### Results for crystals of space group P4/nmm: volume per atom and density

We calculated the volume per atom and density of 7 crystals of space group P4/nmm with SevenNet-0, using SevenNet 0.13.0, and the results are given below.

| crystal | volume per atom (Å³) | density (g/cm³) |
|---|---|---|
| YClO | 17.369 | 4.5 |
| BaZnPF | 21.179 | 5.0 |
| LaOF | 16.421 | 5.9 |
| BaMg2Pb2 | 31.268 | 6.4 |
| TiGeSb | 19.073 | 7.0 |
| RhRu | 14.346 | 11.8 |
| ThPt2Ge2 | 19.372 | 13.2 |

We saw no clear link between the volume per atom and the density of these crystals. Density is the mean atomic mass divided by the volume per atom. With mass in u and volume in Å³, multiplying by 1.6605 gives g/cm³. A close match in volume per atom between TiGeSb and ThPt2Ge2, 19.073 Å³ and 19.372 Å³, did not carry over to the density, which was 7.0 g/cm³ and 13.2 g/cm³.